**Point defects in crystals that contain selenium: calculated change in volume per atom and distance to the site's neighbours**

Here we present change in volume per atom and distance to the site's neighbours for 9 point defects in crystals that contain selenium, all calculated with rev-vdW-DF2 in CP2K.

```
crystal	crystal structure	defect	change in volume (%)	mean distance to neighbours (Å)
TaW3Se8	Pmm2	6.25% Bi	2.63	3.01
WMoTeSe3	P-3m1	25% In	2.33	2.91
HgSe	zinc blende	In-doped, cell of 32 atoms	0.77	2.67
PtSeS	P-3m1	In-doped, cell of 24 atoms	0.06	2.67
Pt3Se4S2	P3m1	Cl-doped, cell of 36 atoms	0.53	2.61
TaMo3Se2S6	Pm	16.7% As	0.97	2.61
TaSe2	CdI2 type	25% P, −2.25% biaxial strain in the (0001) plane	-4.14	2.46
Pt3TeSe5	P3m1	20% P	-2.58	2.44
Se	P3_121	S-doped, cell of 27 atoms	-0.35	2.30
```

As a general tendency, the distance to the site's neighbours is larger in crystals whose change in volume per atom is larger. TaMo3Se2S6 with 16.7% As and In-doped PtSeS go against this trend: TaMo3Se2S6 with 16.7% As has the larger change in volume per atom of the two (0.97 % against 0.06 %), yet its distance to the site's neighbours is smaller (2.61 Å against 2.67 Å). The distance to the site's neighbours ranges from 2.30 Å for S-doped Se to 3.01 Å for TaW3Se8 with 6.25% Bi.